Table of mean nearest-neighbour distance, surface energy and work function for films that contain ruthenium

This data set lists the mean nearest-neighbour distance, surface energy and work function of 9 films that contain ruthenium, all calculated with PBEsol in Quantum ESPRESSO.

| crystal | crystal structure | film | mean nearest-neighbour distance (Å) | surface energy (J/m²) | work function (eV) |
|---|---|---|---|---|---|
| LaRu3SiSb(11-20) | P-6m2 | 5.7 Å | 2.55 | 1.576 | 4.00 |
| Al2Ru(110) | I4/mmm | 8.8 Å | 2.54 | 1.967 | 4.52 |
| NiRu3(110) | Pmmm | 4.3 Å | 2.49 | 2.477 | 5.21 |
| ZrHfRu2Sb2(11-20) | R3m | 4.4 Å | 2.48 | 1.573 | 3.97 |
| NiRu(10-10) | R-3m | 6.0 Å | 2.47 | 2.916 | 4.91 |
| Ru2Si(001) | Pnma | 3.7 Å | 2.39 | 2.783 | 4.56 |
| NiRuGe2(010) | Pmc2_1 | 18.5 Å | 2.38 | 2.747 | 4.41 |
| CoRuSiGe(100) | P2_1 | 13.9 Å | 2.36 | 1.861 | 4.54 |
| Ba2RuO4(001) | I4/mmm | 13.3 Å | 2.21 | 0.441 | 2.01 |

The surface energy ranges from 0.441 J/m² for Ba2RuO4(001) up to 2.916 J/m² for NiRu(10-10). The surface energies and work functions in the table broadly rise together, so that a crystal with a higher surface energy usually also has a larger work function. One departure from this trend is Ru2Si(001): its surface energy of 2.783 J/m² is higher than that of NiRu3(110) (2.477 J/m²), yet its work function, 4.56 eV, is smaller than the 5.21 eV of NiRu3(110). For the 3 crystals that contain nickel, the mean surface energy comes to 2.713 J/m², against 1.700 J/m² for the other entries.